# Crystals that contain strontium compared by band gaps

We calculate the band gaps of 17 crystals that contain strontium with HSE06, using VASP, and collect the results in the table below. All crystal structures are relaxed beforehand with PBE. We take the mean atomic mass from the formula, so it does not depend on the calculations.

| crystal | mean atomic mass (u) | band gap (eV) |
|---|---|---|
| SrLiTiH6 (F-43m) | 16.50 | 0.00 |
| Sr2MgB2O6 (C2/m) | 28.83 | 6.32 |
| SrCaTi2O6 (I-42m) | 31.94 | 3.60 |
| SrLiN (P4_2/mmc) | 36.19 | 1.16 |
| Sr2TiO4 (I4/mmm) | 41.01 | 3.42 |
| BaSrTi2O6 (P4mm) | 41.67 | 3.21 |
| Sr2HfTiO6 (I4/m) | 49.76 | 4.17 |
| BaSrV2S6 (P-6m2) | 51.92 | 0.00 |
| Sr2HfGeO6 (Fm-3m) | 52.24 | 5.91 |
| Sr2TiPbO6 (P4mm) | 52.63 | 1.90 |
| Sr2ZrHfO6 (C2/m) | 54.09 | 5.29 |
| SrBrF (P4/nmm) | 62.17 | 6.29 |
| SrCaPb2O6 (P4/mmm) | 63.81 | 0.00 |
| BaSrHf2O6 (Imm2) | 67.79 | 5.35 |
| Sr2HgP2 (Ibam) | 87.56 | 1.04 |
| SrHgN (P4_2/mmc) | 100.74 | 0.00 |
| Ba2Sr2TeSe3 (P4/mmm) | 101.80 | 2.77 |

Crystals that contain hafnium, 4 in number, reach a mean band gap of 5.18 eV, while the others reach 2.29 eV. No consistent trend links the band gap to the mean atomic mass among the crystals listed.

These calculations do not establish that every crystal listed can be synthesised. Some are known only as theoretical structures.